### Band gaps of crystals of space group Cmcm

For 13 crystals of space group Cmcm, the table gives the band gaps as calculated with GLLB-SC in GPAW 26.7.0. The crystal structures had been relaxed with r2SCAN beforehand. Unlike the other columns, the mean atomic mass is fixed by the chemical formula.

| crystal | band gap (eV) | mean atomic mass (u) |
|---|---|---|
| NaBF4 | 14.64 | 18 |
| Al2SiO5 | 9.33 | 20 |
| Na2SeO4 | 6.88 | 27 |
| TaVO5 | 2.38 | 45 |
| NaBr | 7.58 | 51 |
| LiI | 6.84 | 67 |
| InCl | 2.16 | 75 |
| CsCu2Br3 | 3.68 | 83 |
| AgBr | 1.01 | 94 |
| InBr | 1.87 | 97 |
| InI | 2.11 | 121 |
| SrTlI3 | 5.70 | 135 |
| TlI | 3.64 | 166 |

The mean atomic mass tends to fall as the band gap rises. Compare SrTlI3 with InCl: the band gap is 5.70 eV and 2.16 eV, so SrTlI3 has the larger band gap. The mean atomic mass of SrTlI3 (135 u) is nevertheless higher than that of InCl (75 u).

For CsCu2Br3, the band gap is 3.68 eV and the mean atomic mass is 83 u. For TlI, these are 3.64 eV and 166 u. The band gap is nearly the same, the mean atomic mass clearly is not. In the table, NaBF4 has the largest band gap, at 14.64 eV, and AgBr has the smallest band gap, at 1.01 eV.